**Computed mean nearest-neighbour distance and surface energy of selected films that contain magnesium**

Below are the mean nearest-neighbour distance and surface energy of 16 films that contain magnesium. All values were calculated with PET-MAD-S 1.6 in UPET.

```
crystal,crystal structure,film,mean nearest-neighbour distance (Å),surface energy (J/m²)
MgTa2O6(001),P4_2/mnm,4.6 Å,1.861,2.9
BaMgF4(010),Cmc2_1,21.9 Å,2.070,0.4
MgAgN(010),Pnma,3.6 Å,2.097,0.8
Mg3Br4F2(100),I4/mmm,7.7 Å,2.258,0.1
MgZnSeS(11-20),P3m1,4.0 Å,2.319,0.4
Mg2Zn2HgSe5(100),I-4m2,4.1 Å,2.437,0.4
Mg3ZnSe4(11-20),R-3m,5.7 Å,2.528,0.9
Mg2Cu3Si(10-10),P6_3/mmc,8.6 Å,2.530,1.4
MgCuBi(110),half-Heusler,4.5 Å,2.586,0.7
MgHgTeSe(11-20),P3m1,4.4 Å,2.593,0.2
MgZnTe2(11-20),P3m1,4.4 Å,2.616,0.3
MgSe(001),rock salt,10.9 Å,2.678,0.4
Mg4GaBi(11-20),R-3m,9.3 Å,2.737,0.7
MgAl(001),Fd-3m,6.4 Å,2.878,0.9
LiMg2(10-10),R32,6.3 Å,3.049,0.7
Mg3Bi(111),Cu3Au type,10.5 Å,3.199,0.5
```

Comparing the mean nearest-neighbour distance with the surface energy across the table reveals no clear pattern.